We look at the band gaps of 8 crystals of two elements. The numbers are calculated, not measured. The method is PBEsol+D3, and the program is GPAW 26.7.0. The geometries come from an earlier relaxation with HSE06+D3. Note the difference in origin: the mean atomic mass is set by the formula, while the other values are calculated.

```json
[
  {"crystal": "CO2 (Pbcn)", "band gap (eV)": 7.888, "mean atomic mass (u)": 14.7},
  {"crystal": "CF4 (C2/c)", "band gap (eV)": 11.595, "mean atomic mass (u)": 17.6},
  {"crystal": "Se2C (rutile)", "band gap (eV)": 2.559, "mean atomic mass (u)": 56.7},
  {"crystal": "Se2C (Pnma)", "band gap (eV)": 2.517, "mean atomic mass (u)": 56.7},
  {"crystal": "SnF4 (C2/c)", "band gap (eV)": 3.315, "mean atomic mass (u)": 38.9},
  {"crystal": "HgO (Pnma)", "band gap (eV)": 1.300, "mean atomic mass (u)": 108.3},
  {"crystal": "GaS (R-3m)", "band gap (eV)": 1.575, "mean atomic mass (u)": 50.9},
  {"crystal": "Se2C (Cmce)", "band gap (eV)": 2.543, "mean atomic mass (u)": 56.7}
]
```

Crystals with a larger band gap mostly have a lower mean atomic mass. This is a tendency, not a strict rule. Se2C (rutile) and GaS do not fit the tendency. Se2C (rutile) has a larger band gap (2.559 eV, against 1.575 eV for GaS). Its mean atomic mass is higher all the same (56.7 u, against 50.9 u). The largest band gap in the table is that of CF4. The smallest is that of HgO. The mean band gap is 5.420 eV for the 5 crystals that contain carbon. It is 2.063 eV for the others.